## Computed band gap and ionisation energy for films that contain cadmium

We tabulate the band gap and ionisation energy for 12 films that contain cadmium. Every entry was calculated. The method is PBE+D3(BJ), and the program is VASP. Before these calculations, the structures had been relaxed with PBE.

| crystal | crystal structure | film | band gap (eV) | ionisation energy (eV) |
|---|---|---|---|---|
| Cd2TeSe(11-20) | P3m1 | 9.1 Å | 1.5 | 5.6 |
| CdS(10-10) | wurtzite | 7.3 Å | 1.6 | 6.0 |
| CdSb(001) | Pbca | 13.1 Å | 0.4 | 4.4 |
| Sr2ZnCdP2F2(100) | – | 8 Å, Cd at the surface | 0.5 | 3.5 |
| CdSe(110) | zinc blende | 13.2 Å | 1.1 | 5.7 |
| CdTe(110) | zinc blende | 4.7 Å | 1.9 | 5.4 |
| CdSnTe3(11-20) | R3m | 8.7 Å | 0.8 | 4.8 |
| Cd2SeS(11-20) | P3m1 | 6.4 Å | 1.8 | 5.9 |
| CdZnS2(11-20) | R3m | 4.0 Å | 2.4 | 6.1 |
| MgCdSe2(11-20) | P3m1 | 8.6 Å | 2.1 | 6.1 |
| MgCdS2(11-20) | P3m1 | 8.2 Å | 2.5 | 6.3 |
| CdAs(001) | Pbca | 12.2 Å | 0.4 | 4.5 |

Of all crystals here, MgCdS2(11-20) has the highest ionisation energy. Its value is 6.3 eV. The lowest ionisation energy is that of Sr2ZnCdP2F2(100), at 3.5 eV. Crystals with a larger band gap mostly have a higher ionisation energy as well. This is a tendency, not a strict rule. An exception: CdTe(110) has a band gap of 1.9 eV, above the 1.6 eV of CdS(10-10). Its ionisation energy, 5.4 eV, is lower than the 6.0 eV of CdS(10-10). 4 crystals contain sulfur. Their mean ionisation energy is 6.1 eV. The mean for the others is 5.0 eV.